Calculated longitudinal speed of sound, Poisson's ratio and minimum optical phonon frequency for crystals of space group P-43m

Here are 14 crystals of space group P-43m with their longitudinal speed of sound, Poisson's ratio and minimum optical phonon frequency. The values come from PBE calculations run in VASP 6.6.1.

| crystal | longitudinal speed of sound (km/s) | Poisson's ratio | min. optical phonon at Γ (cm⁻¹) |
|---|---|---|---|
| LiAg3Cl4 | 2.970 | 0.42 | 27.5 |
| Hf3TiO8 | 5.694 | 0.39 | 93.1 |
| NaSrIn3P4 | 4.050 | 0.36 | 65.2 |
| NbAg3S4 | 3.143 | 0.28 | 45.8 |
| Zr4Co4BiSb3 | 5.212 | 0.26 | 83.9 |
| Zr4Co4Sb3As | 5.553 | 0.26 | 98.3 |
| Al3InAs4 | 5.150 | 0.26 | 68.8 |
| Al4As3P | 6.185 | 0.26 | 99.9 |
| GeSn4C3 | 5.103 | 0.25 | 90.3 |
| Mg4TiN4 | 8.864 | 0.24 | 191.2 |
| Ga4Sb3P | 4.263 | 0.24 | 60.8 |
| Al3BN4 | 11.291 | 0.23 | 333.9 |
| Ga4AsP3 | 5.639 | 0.23 | 90.4 |
| Si4GeC3 | 9.111 | 0.21 | 199.0 |

Crystals with a higher minimum optical phonon frequency mostly have a higher longitudinal speed of sound as well, though not in every case. This does not hold for NaSrIn3P4 and Ga4Sb3P, though: the minimum optical phonon frequency of NaSrIn3P4 is higher (65.2 cm⁻¹ compared with 60.8 cm⁻¹), yet its longitudinal speed of sound is lower than that of Ga4Sb3P (4.050 km/s compared with 4.263 km/s). Averaged over the 3 crystals that contain aluminium, the minimum optical phonon frequency is 167.5 cm⁻¹. For the rest it is 95.0 cm⁻¹. The minimum optical phonon frequency runs from 27.5 cm⁻¹ for LiAg3Cl4 up to 333.9 cm⁻¹ for Al3BN4.